Each row holds one of 7 chromium-doped crystals, together with its gap between filled and empty levels, maximum atomic spin moment and substitution energy. The values come from PBE calculations run in VASP 6.6.1.

| crystal | crystal structure | defect | gap between filled and empty levels (eV) | max. spin moment of an atom (μB) | substitution energy (eV) |
|---|---|---|---|---|---|
| MnF2 | P4_2/mnm | Cr-doped, cell of 24 atoms | 0.75 | 4.5 | 0.6 |
| Sc2MnSe4 | I4_1/amd | Cr-doped, cell of 28 atoms | 0.00 | 4.2 | 0.9 |
| Ba2MnO3 | C2/c | Cr-doped, cell of 24 atoms | 0.35 | 4.1 | 0.4 |
| Mn2BiSbO6 | R3 | Cr-doped, cell of 30 atoms | 0.00 | 3.8 | −0.5 |
| VO | R-3m | Cr-doped, cell of 32 atoms | 0.45 | 3.2 | 1.0 |
| NiWO4 | P2/c | Cr-doped, cell of 24 atoms | 0.00 | 2.7 | −2.3 |
| Al2SiO5 | Pnma | Cr-doped, cell of 32 atoms | 1.33 | 1.8 | 3.6 |

As a tendency, substitution energy and gap between filled and empty levels rise together. Entries with a higher substitution energy generally show a larger gap between filled and empty levels. For Cr-doped Sc2MnSe4 and Cr-doped Ba2MnO3 the tendency is reversed: substitution energy 0.9 eV against 0.4 eV, gap between filled and empty levels 0.00 eV against 0.35 eV, so Cr-doped Sc2MnSe4 has the higher substitution energy but the smaller gap between filled and empty levels. For the defects, which are all neutral, energies are given relative to the pure elements as the source and sink of atoms.